# Maximum atomic spin moment, change in volume per atom and gap between filled and empty levels for a set of point defects in crystals that contain oxygen

The table below lists the maximum atomic spin moment, change in volume per atom and gap between filled and empty levels of 12 point defects in crystals that contain oxygen, calculated with r2SCAN+D3(BJ) in the unnamed code.

```
crystal   crystal structure                      defect  max. spin moment of an atom (μB)  change in volume (%)  gap between filled and empty levels (eV)
K3TaO8                I-42m  Hf-doped, cell of 48 atoms                               0.1                 0.965                                      0.00
TiSiO4                P-6m2  Al-doped, cell of 36 atoms                               0.1                 1.864                                      0.00
LiTaO3                  R3c                    7.14% Te                               0.2                 0.305                                      0.50
ScTaO4                 P2/c                    12.5% Hf                               0.2                 0.836                                      0.00
Mg3Zn5O8                 Cm  Ag-doped, cell of 32 atoms                               0.3                 1.870                                      0.00
ZrO2                 P2_1/c  Au-doped, cell of 24 atoms                               0.4                 0.305                                      0.84
CaTa4O11             P6_322  Hf-doped, cell of 32 atoms                               0.4                 1.914                                      0.54
SnO2                 rutile                    3.12% As                               0.5                 3.504                                      0.50
CaSnO3                  R-3   P-doped, cell of 40 atoms                               0.5                 3.098                                      1.16
NiO2              CdI2 type  Cu-doped, cell of 27 atoms                               0.5                -0.549                                      0.00
Ta2O5                  C2/c                      25% Ir                               0.9                -1.595                                      0.06
MgO               rock salt   V-doped, cell of 54 atoms                               2.4                 0.357                                      2.19
```

The values of maximum atomic spin moment show no clear dependence on change in volume per atom here. The smallest change in volume per atom is obtained for Ta2O5 with 25% Ir (-1.595 %) and the largest change in volume per atom for SnO2 with 3.12% As (3.504 %).